# The mean nearest-neighbour distance and density of crystals that contain phosphorus

This table gives the mean nearest-neighbour distance and density of 18 crystals that contain phosphorus. The figures were calculated, using CHGNet 0.3.0 within the chgnet package. The mean atomic mass in the table is not a calculated result. It follows directly from the chemical formula.

| crystal | mean nearest-neighbour distance (Å) | density (g/cm³) | mean atomic mass (u) |
|---|---|---|---|
| Al2GaP3 (P3m1) | 2.38 | 2.9 | 36.1 |
| Ga3As2P (I-4m2) | 2.43 | 4.8 | 65.0 |
| AlIn3As2P2 (Cm) | 2.50 | 4.6 | 72.9 |
| MoPH (P-6m2) | 2.12 | 6.3 | 42.6 |
| AlP (wurtzite) | 2.39 | 2.3 | 29.0 |
| GaAlP2 (Pmc2_1) | 2.38 | 3.2 | 39.7 |
| CeRuPO (P4/nmm) | 2.35 | 7.5 | 72.0 |
| CoSnPF (P4/mmm) | 2.27 | 5.5 | 56.9 |
| Al4SbP3 (Cm) | 2.41 | 3.0 | 40.3 |
| Al2GaB3P3N3 (P31m) | 1.79 | 3.3 | 24.3 |
| AlGaIn2P4 (R3m) | 2.44 | 4.0 | 56.3 |
| GaIn3P4 (P-43m) | 2.46 | 4.6 | 67.3 |
| Zn2P2O7 (C2/m) | 1.63 | 4.1 | 27.7 |
| Li3P (P6_3/mmc) | 2.49 | 1.4 | 12.9 |
| CaCoNiP2 (I-4m2) | 2.40 | 5.2 | 43.9 |
| Al4As3P (Pmm2) | 2.43 | 3.3 | 45.5 |
| Al2AsP (P3m1) | 2.41 | 3.0 | 40.0 |
| Sr3BiP (Pm-3m) | 3.12 | 4.4 | 100.6 |

The mean atomic mass and the density tend to rise together: a higher mean atomic mass mostly goes with a higher density. The trend does not hold for Sr3BiP and MoPH. Although the mean atomic mass of Sr3BiP is higher (100.6 u against 42.6 u), its density of 4.4 g/cm³ is lower than the 6.3 g/cm³ of MoPH.

Although the atoms of Sr3BiP are heavier, it is less dense than MoPH. The reason is that they take up more room: the volume per atom is 38.3 Å³ for Sr3BiP against 11.3 Å³ for MoPH, and density is mean atomic mass divided by volume per atom. The tendency fails too for Al4SbP3 relative to Zn2P2O7. The mean atomic mass of Al4SbP3 is higher (40.3 u and 27.7 u respectively), but its density is lower (3.0 g/cm³ and 4.1 g/cm³ respectively). Why is Al4SbP3 less dense than Zn2P2O7 when its atoms are heavier? Because each atom occupies more space, 22.5 Å³ against 11.2 Å³. As density is mean atomic mass over volume per atom, that settles it.